Calculated formation energy and basal-plane Drude plasma energy of crystals of space group R-3m

Listed are 8 crystals of space group R-3m with their formation energy and basal-plane Drude plasma energy, as calculated by r2SCAN in the unnamed code.

```
crystal  formation energy (eV/atom)  basal-plane Drude plasma energy (eV)
InBP2                        0.4766                                   8.2
InAg2                        0.0258                                   9.0
Ta2Nb3                      −0.0047                                   7.1
Nb2W3                       −0.0610                                   6.6
NbAlC2                      −0.1796                                   4.7
V2GaC                       −0.5390                                   4.0
Ta3C2                       −0.7475                                   4.5
Hf3C2                       −0.9417                                   3.9
```

A higher formation energy mostly goes with a higher basal-plane Drude plasma energy. One departure from this is found for InBP2 compared with InAg2. The formation energy is higher for InBP2 (0.4766 eV/atom against 0.0258 eV/atom), but the basal-plane Drude plasma energy is lower (8.2 eV against 9.0 eV).